## Calculated maximum shift of a host atom and defect formation energy for a set of point defects in crystals that contain tin

The following table reports calculated values of the maximum shift of a host atom and defect formation energy for 10 point defects in crystals that contain tin, obtained at the PBEsol level in VASP.

```
crystal    crystal structure                                             defect  max. shift of a host atom (Å)  defect formation energy (eV)
SiSnC                   P3m1  Sn-on-Si antisite (3-fold site), cell of 24 atoms                           0.18                         1.217
SiSnC2                P6_3mc                       Sn vacancy, cell of 31 atoms                           0.16                         5.572
GeSn3O8                 Immm         Sn vacancy (site 1 of 2), cell of 23 atoms                           0.09                        11.987
Si2SnO6                   C2          O vacancy (site 2 of 3), cell of 35 atoms                           0.55                         5.277
Si4SnC5                 P3m1                       Sn vacancy, cell of 39 atoms                           0.17                         4.218
Sn3TeSe2               P-3m1                       Se vacancy, cell of 23 atoms                           0.16                         2.204
SnC                   P6_3mc         Sn vacancy (site 2 of 2), cell of 31 atoms                           0.23                         7.747
Cd2SnO4                 Imma                  Cd interstitial, cell of 29 atoms                           2.01                         1.732
SnP3                    R-3m                       Sn vacancy, cell of 31 atoms                           0.07                         1.176
Ga2CdSnO6              P-3m1                       Ga vacancy, cell of 29 atoms                           0.95                         7.143
```

The maximum shift of a host atom spans the range from 0.07 Å for the Sn vacancy in SnP3 to 2.01 Å for the Cd interstitial in Cd2SnO4. The maximum shifts of a host atom do not follow the defect formation energies in any recognisable way across these crystals. The 4 crystals that contain oxygen have a mean maximum shift of a host atom of 0.90 Å, compared with 0.16 Å for the remainder. The defects are neutral, and their energies refer to atoms exchanged with the pure elements.